Results of a calculation of Poisson's ratio and Young's modulus for crystals that contain oxygen

The following table gives calculated values of Poisson's ratio and Young's modulus for 10 crystals that contain oxygen. The calculations were carried out in SevenNet at the SevenNet-l3i5 level.

| crystal | Poisson's ratio | Young's modulus (GPa) |
|---|---|---|
| HfNbO4 (I-4m2) | 0.4221 | 81.8 |
| CaTaNO2 (P4mm) | 0.3102 | 115.7 |
| MgCdW2O8 (P2) | 0.3257 | 128.0 |
| MgZnSi2O6 (Cm) | 0.3619 | 130.8 |
| Zr2Hf3NO4 (R3m) | 0.4109 | 143.1 |
| ScTaO4 (Pnc2) | 0.3177 | 177.3 |
| BaSnO3 (cubic perovskite) | 0.2337 | 222.5 |
| Mg6ZnO7 (C2/m) | 0.2350 | 228.2 |
| HfO2 (rutile) | 0.3035 | 252.0 |
| Hf2SiSnO8 (Pmmn) | 0.2831 | 275.0 |

As a rule, though not without exceptions, the crystals with a higher Poisson's ratio are those with a lower Young's modulus. Not all crystals follow the trend, as Zr2Hf3NO4 and CaTaNO2 show. The Poisson's ratio is higher for Zr2Hf3NO4 (0.4109 versus 0.3102), but the Young's modulus of Zr2Hf3NO4, 143.1 GPa, is higher than that of CaTaNO2, 115.7 GPa. At the upper end of the Young's modulus values stands Hf2SiSnO8 with 275.0 GPa, and at the lower end stands HfNbO4 with 81.8 GPa. Calculations of this kind do not show whether all of these crystals can actually be made, and some of them exist only on paper.